# Crystals of space group R-3m: calculated elastic constants C12

For 8 crystals of space group R-3m, we calculated the elastic constants C12 using optB88-vdW as implemented in CP2K 2026.2, and the results are collected here. The mean atomic mass is set by the formula, not by the calculations.

```
crystal  mean atomic mass (u)  C12 (GPa)
GeSnN2                   54.8       82.6
HfGeN2                   69.8       79.7
InAgO2                   63.7       68.4
AgBiO2                   87.2       50.9
HgPbTe2                 165.7       33.8
LaTlS2                  101.9       27.0
LaTlSe2                 125.3       22.2
LaTlTe2                 149.6       15.8
```

In this set, the elastic constant C12 spans 15.8 GPa (LaTlTe2) to 82.6 GPa (GeSnN2). Crystals with a higher mean atomic mass tend to have a lower elastic constant C12. An exception appears for HgPbTe2 and LaTlSe2, where HgPbTe2 has the higher mean atomic mass (165.7 u against 125.3 u) but a higher elastic constant C12 (33.8 GPa against 22.2 GPa). For the 3 crystals that contain lanthanum, the elastic constant C12 averages 21.7 GPa. The other crystals average 63.1 GPa.